The table below gives the electron affinity, ionisation energy and band gap of 12 films that contain tantalum, as calculated with r2SCAN in VASP 6.6.1. Before these calculations, the structures were relaxed with PBE.

| crystal | crystal structure | film | electron affinity (eV) | ionisation energy (eV) | band gap (eV) |
|---|---|---|---|---|---|
| TaNO(010) | P2_1/c | 10.1 Å | 2.351 | 3.3 | 0.91 |
| TaSiC2(11-20) | R3m | 6.4 Å | 4.040 | 4.3 | 0.31 |
| Ta3N5(001) | Cmcm | 20.7 Å | 3.396 | 5.0 | 1.56 |
| TaPO(010) | P2_1/c | 5.7 Å | 4.717 | 5.0 | 0.25 |
| TaNbAsP(010) | Imm2 | 3.4 Å | 4.808 | 5.0 | 0.18 |
| HfTa2O6(10-10) | P-3m1 | 6.3 Å | 4.796 | 5.0 | 0.19 |
| Ba2YTaO6(110) | Fm-3m | 12.0 Å | 2.541 | 5.4 | 2.88 |
| Ta2O5(010) | Pmmn | 6.6 Å | 3.576 | 5.9 | 2.32 |
| TaNbO5(010) | Cm | 7.7 Å | 3.946 | 6.8 | 2.85 |
| LiTaO3(11-20) | R3c | 10.4 Å | 3.107 | 7.0 | 3.87 |
| TaAlO4(001) | C2/m | 6.2 Å | 2.353 | 7.1 | 4.79 |
| YTaO4(010) | P2/c | 5.5 Å | 2.822 | 8.0 | 5.17 |

Of all crystals listed, YTaO4(010) has the highest ionisation energy, at 8.0 eV, and TaNO(010) the lowest, at 3.3 eV. Where the ionisation energy is higher, the band gap is mostly larger too.

Against this tendency, TaNbAsP(010) has a higher ionisation energy than TaNO(010) (5.0 eV against 3.3 eV) and still a smaller band gap (0.18 eV against 0.91 eV). For the 9 crystals that contain oxygen, the mean ionisation energy is 5.9 eV. For the remaining ones, it is 4.8 eV.